## A table of maximum gap near the Fermi level and maximum atomic spin moment for point defects in crystals that contain oxygen

For 10 point defects in crystals that contain oxygen, the following table gives the maximum gap near the Fermi level and maximum atomic spin moment as calculated with PBE+D3(BJ) in Quantum ESPRESSO. Before these calculations, all structures were relaxed with PBE.

```
crystal    crystal structure                                      defect  max. gap near the Fermi level (eV)  max. spin moment of an atom (μB)
SrCu2O2             I4_1/amd                                     12.5% F                               0.881                              0.13
GaInO3                   R3c                Ga vacancy, cell of 39 atoms                               1.495                              0.37
ZnBeO2                  P3m1                  Cu-doped, cell of 36 atoms                               1.509                              0.53
SiGeO4                C222_1                   P-doped, cell of 24 atoms                               1.585                              0.38
AlInO3                   R3m                In vacancy, cell of 34 atoms                               1.939                              0.34
Mg6ZnO7                 R-3m                                     4.76% N                               2.573                              0.58
RbLi6BiO6               R-3m                Li vacancy, cell of 27 atoms                               2.897                              0.12
Mg5ZnO6                 P2/m  Mg vacancy (site 2 of 3), cell of 23 atoms                               3.571                              0.24
SiO2                  P3_221                   N-doped, cell of 27 atoms                               3.879                              0.52
Li3PO4                Pmn2_1  Li vacancy (site 1 of 2), cell of 31 atoms                               5.940                              0.10
```

The maximum gap near the Fermi level ranges from 0.881 eV for SrCu2O2 with 12.5% F up to 5.940 eV for the Li vacancy in Li3PO4. For these crystals, the maximum atomic spin moment and the maximum gap near the Fermi level appear to vary independently of each other. The maximum atomic spin moment of Cu-doped ZnBeO2, 0.53 μB, is very close to that of N-doped SiO2, 0.52 μB. Their maximum gap near the Fermi level is not: 1.509 eV for Cu-doped ZnBeO2 and 3.879 eV for N-doped SiO2.